**Calculation of formation energy, maximum zone-centre phonon frequency without LO shift, bulk modulus and volume per atom for crystals that contain scandium**

The table lists the formation energy, maximum zone-centre phonon frequency without LO shift, bulk modulus and volume per atom of 10 crystals that contain scandium, as calculated at the PET-MAD-S 1.6 level with UPET 0.3.1.

```
crystal,structure,formation energy (eV/atom),"max. phonon at Γ, no LO shift (cm⁻¹)",bulk modulus (GPa),volume per atom (Å³)
ScAg,CsCl type,-0.271,162,77.76,20.044
ScCu2,I4/mmm,-0.254,254,99.96,14.919
Y6ScAlN8,P2/m,-1.847,609,159.25,13.524
Sc2InN3,P-3m1,-1.458,652,193.51,11.695
Y2Sc5N7,R-3m,-2.113,634,174.58,12.220
ScIrSb,P-62m,-0.823,248,135.17,18.965
ScInN2,I-42d,-0.985,597,134.93,15.107
Sc3TiN4,Pm-3m,-2.147,546,224.93,10.791
YSc2AlN4,Cm,-1.851,704,172.50,11.434
YSc2InN4,R3m,-1.570,638,176.15,12.414
```

- Where the volume per atom is larger, the maximum zone-centre phonon frequency without LO shift is mostly lower.
- A departure from this tendency is seen for YSc2InN4 and Sc3TiN4. Although the volume per atom of YSc2InN4 (12.414 Å³) is larger than that of Sc3TiN4 (10.791 Å³), its maximum zone-centre phonon frequency without LO shift is higher, at 638 cm⁻¹ against 546 cm⁻¹.
- The extremes of the maximum zone-centre phonon frequency without LO shift are given by YSc2AlN4 with 704 cm⁻¹ at the upper end and by ScAg with 162 cm⁻¹ at the lower end.
- The mean maximum zone-centre phonon frequency without LO shift is 626 cm⁻¹ for the 7 crystals that contain nitrogen and 221 cm⁻¹ for those that do not.